The table below gives density, formation energy and effective hole mass for 10 crystals that contain gallium, all calculated with rev-vdW-DF2 using VASP 6.6.1.

<table>
<tr><th>crystal</th><th>structure</th><th>density (g/cm³)</th><th>formation energy (eV/atom)</th><th>hole mass (mₑ)</th></tr>
<tr><td>MgGa2H8</td><td>P-3m1</td><td>2.071</td><td>0.016</td><td>1.253</td></tr>
<tr><td>GaB2N3</td><td>Amm2</td><td>3.582</td><td>-0.893</td><td>2.013</td></tr>
<tr><td>Mg2Ga2Te2S3</td><td>P-3m1</td><td>4.133</td><td>-0.948</td><td>0.254</td></tr>
<tr><td>GaInAsCl</td><td>R3m</td><td>4.219</td><td>-0.395</td><td>0.277</td></tr>
<tr><td>GaInS2</td><td>R3m</td><td>4.303</td><td>-0.639</td><td>0.283</td></tr>
<tr><td>Ga2BN3</td><td>Amm2</td><td>4.471</td><td>-0.540</td><td>2.836</td></tr>
<tr><td>GaSe</td><td>P6_3mc</td><td>4.947</td><td>-0.564</td><td>0.191</td></tr>
<tr><td>GaSe</td><td>R3m</td><td>4.959</td><td>-0.565</td><td>0.186</td></tr>
<tr><td>Ga4In4Se7S</td><td>Pm</td><td>5.108</td><td>-0.524</td><td>0.132</td></tr>
<tr><td>Ga2InSe3</td><td>Cm</td><td>5.125</td><td>-0.521</td><td>0.123</td></tr>
</table>

I see a general tendency for a higher density to go with a smaller effective hole mass. Ga2BN3 does not fit the trend. Compared with Mg2Ga2Te2S3, its density is higher (4.471 g/cm³ against 4.133 g/cm³), while its effective hole mass is larger (2.836 mₑ against 0.254 mₑ). Averaged over the 4 crystals that contain selenium, the density is 5.035 g/cm³, against 3.796 g/cm³ for the rest.